14 crystals of space group P4/mmm, density of states near the Fermi level and mean nearest-neighbour distance. All values calculated with LDA in SIESTA.

| crystal | DOS within 0.2 eV of the Fermi level (states/eV per atom) | mean nearest-neighbour distance (Å) |
|---|---|---|
| CuPbTe2 | 0.628 | 2.95 |
| InAu2Pd | 0.404 | 2.87 |
| IrW | 0.425 | 2.74 |
| NbRhIr2 | 0.418 | 2.72 |
| VPd | 0.901 | 2.63 |
| NiAgRu2 | 1.273 | 2.57 |
| Al2NiRu | 0.347 | 2.51 |
| Al4CoRh | 0.425 | 2.44 |
| NaInO | 0.211 | 2.25 |
| Sr2TaBiO6 | 0.100 | 2.21 |
| NbAlC2 | 0.231 | 2.17 |
| Nb2SnPbO6 | 0.400 | 2.17 |
| WClO2 | 0.304 | 2.00 |
| BaAl2SnO6 | 0.239 | 2.00 |

Density of states near the Fermi level: maximum 1.273 states/eV per atom (NiAgRu2), minimum 0.100 states/eV per atom (Sr2TaBiO6). As a tendency, density of states near the Fermi level is higher in crystals whose mean nearest-neighbour distance is larger. Compare InAu2Pd and NiAgRu2: mean nearest-neighbour distance 2.87 Å against 2.57 Å, density of states near the Fermi level 0.404 states/eV per atom against 1.273 states/eV per atom. Here the larger mean nearest-neighbour distance comes with a density of states near the Fermi level that is lower. A further exception is Sr2TaBiO6. Its mean nearest-neighbour distance of 2.21 Å is larger than that of WClO2 (2.00 Å), but its density of states near the Fermi level of 0.100 states/eV per atom is lower than the 0.304 states/eV per atom of WClO2. The mean density of states near the Fermi level is 0.251 states/eV per atom among the 5 crystals that contain oxygen and 0.561 states/eV per atom among the others.